## Crystals of space group C2 that contain selenium: volume per atom, band gap and lattice parameter c

Listed below are volume per atom, band gap and lattice parameter c of 11 crystals of space group C2 that contain selenium. Every value was calculated with HSE06 using the unnamed plane-wave code.

| crystal | volume per atom (Å³) | band gap (eV) | c (Å) |
|---|---|---|---|
| Al2Cu2SeS3 | 19.439 | 2.86 | 5.42 |
| ZnAg2SiSe2S2 | 22.648 | 1.84 | 5.44 |
| Ga4Cu2P2Se3S | 21.000 | 1.33 | 5.48 |
| ZnAu2SiSe2S2 | 22.567 | 1.51 | 5.65 |
| Li2Ga2SeS3 | 20.827 | 3.89 | 5.68 |
| Al2Au2SeS3 | 21.700 | 2.49 | 5.73 |
| In2Cu2Se3S | 23.998 | 0.95 | 5.76 |
| Ga2CuAgTe2Se2 | 26.366 | 1.18 | 5.97 |
| Ga2Ag2TeSe3 | 26.503 | 1.32 | 6.18 |
| Li2In4Bi2Se3S | 29.344 | 0.00 | 6.25 |
| In2Ag2TeSe3 | 29.686 | 0.94 | 6.29 |

Crystals with a larger band gap mostly have a smaller volume per atom, though not without exceptions. Compare ZnAg2SiSe2S2 with Ga4Cu2P2Se3S: ZnAg2SiSe2S2 has the larger band gap, 1.84 eV against 1.33 eV, and still its volume per atom (22.648 Å³) is larger than that of Ga4Cu2P2Se3S (21.000 Å³). Ga2Ag2TeSe3 and In2Cu2Se3S also go against the tendency. The band gap of Ga2Ag2TeSe3 is larger, 1.32 eV compared with 0.95 eV, but the volume per atom of Ga2Ag2TeSe3 is larger, 26.503 Å³ compared with 23.998 Å³. For the 3 crystals that contain indium, the mean volume per atom comes to 27.676 Å³. The other crystals give a mean of 22.631 Å³. A clear contrast appears between Ga4Cu2P2Se3S and Ga2Ag2TeSe3: nearly equal in band gap (1.33 eV, 1.32 eV), they differ in volume per atom (21.000 Å³, 26.503 Å³).